### Table of volume per atom and formation energy for crystals of two elements

AM05 calculations in VASP supplied the volume per atom and formation energy of the 13 crystals of two elements in the following table. Only the mean atomic mass is not a computed value. It is given by the formula of each crystal.

```
crystal	structure	volume per atom (Å³)	formation energy (eV/atom)	mean atomic mass (u)
CuPt3	Pmmm	14.15	-0.054	162.2
AlPt3	Cu3Au type	14.43	-0.706	153.1
WMo	Cmmm	15.46	-0.008	139.9
Ti3W5	R32	15.81	0.068	132.9
In2Ag	P4/mmm	22.36	-0.023	112.5
In2Co	P4/mmm	18.82	-0.017	96.2
Pd2Ge	P-62m	14.66	-0.598	95.2
Ti5Ru3	P4/mmm	14.54	-0.567	67.8
SnC	zinc blende	15.93	0.768	65.4
V3Pd	Cu3Au type	13.46	0.013	64.8
FeSi3	Fm-3m	11.92	0.079	35.0
TiAl3	P6_3/mmc	15.47	-0.334	32.2
Li7Sn2	Cmmm	17.64	-0.360	31.8
```

No crystal in the table exceeds In2Ag in volume per atom (22.36 Å³), and none falls below FeSi3 (11.92 Å³). The mean atomic mass and the volume per atom show no evident connection here.